I ran PBE0 calculations in PySCF 2.15.1 for 9 crystals that contain scandium, and the table gives their minimum direct gaps. I took the structures from an earlier relaxation with PBE. The mean atomic mass in the table is not a result of the calculations. It follows from the formula of each crystal.

\begin{tabular}{lrrr}
\hline
crystal & structure & mean atomic mass (u) & minimum direct gap (eV) \\
\hline
ScBN2 & P3m1 & 20.95 & 4.03 \\
ScAlN2 & P3m1 & 24.99 & 5.23 \\
ScGaN2 & P3m1 & 35.67 & 3.88 \\
Sc3InN4 & P-43m & 38.21 & 4.13 \\
ScGaCu2O4 & P-3m1 & 38.22 & 3.90 \\
ScInN2 & P3m1 & 46.95 & 2.95 \\
ScInN2 & P-4m2 & 46.95 & 3.47 \\
ScInPN & P3m1 & 51.19 & 2.31 \\
ScInAsN & P3m1 & 62.18 & 1.34 \\
\hline
\end{tabular}

Of the crystals in the table, ScAlN2 has the largest minimum direct gap, at 5.23 eV, and ScInAsN has the smallest minimum direct gap, at 1.34 eV. The minimum direct gap and the mean atomic mass tend to move in opposite directions in this set. ScAlN2 does not follow this: its minimum direct gap is larger than that of ScBN2 (5.23 eV against 4.03 eV), yet its mean atomic mass is higher (24.99 u against 20.95 u). I split the table into the 5 crystals that contain indium and the others. The mean minimum direct gap is 2.84 eV in the first group and 4.26 eV in the second. Along ScBN2 4.03 eV, ScAlN2 5.23 eV, ScGaN2 3.88 eV, ScInN2 (P3m1) 2.95 eV, where one element moves down its group, the minimum direct gap follows no steady trend.